### Exercise: mean nearest-neighbour distance and surface energy across films that contain hafnium

Here 12 films that contain hafnium are compared by their mean nearest-neighbour distance and surface energy, each value calculated with PBE as implemented in the unnamed code.

| crystal | crystal structure | film | mean nearest-neighbour distance (Å) | surface energy (J/m²) |
|---|---|---|---|---|
| HfGeO4(001) | I4_1/a | 8.0 Å | 1.8502 | 0.9 |
| Hf3TiC2N2(110) | P4mm | 9.1 Å | 2.1591 | 1.4 |
| HfN(001) | rock salt | 18.2 Å | 2.2393 | 1.4 |
| HfTiN2(001) | Pmmn | 6.2 Å | 2.1171 | 2.7 |
| HfSi(100) | Pnma | 13.8 Å | 2.5698 | 2.4 |
| HfAl(11-20) | WC type | 6.1 Å | 2.8440 | 1.4 |
| Hf3Ti2N5(100) | C2/m | 13.6 Å | 2.1233 | 2.5 |
| ZrHfCN(100) | Pmn2_1 | 8.1 Å | 2.1701 | 2.7 |
| HfVSi4(010) | Amm2 | 3.6 Å | 2.4531 | 1.9 |
| HfNbO4(001) | I4_1/a | 5.2 Å | 1.9573 | 0.8 |
| HfPtBi(110) | I4mm | 9.7 Å | 2.8107 | 0.9 |
| HfTiSi2(110) | P2_1/m | 9.0 Å | 2.5071 | 2.1 |

Averaged over the 5 crystals that contain nitrogen, the surface energy comes to 2.1 J/m², compared with 1.5 J/m² for the rest. Within this table, surface energy and mean nearest-neighbour distance show no clear relation.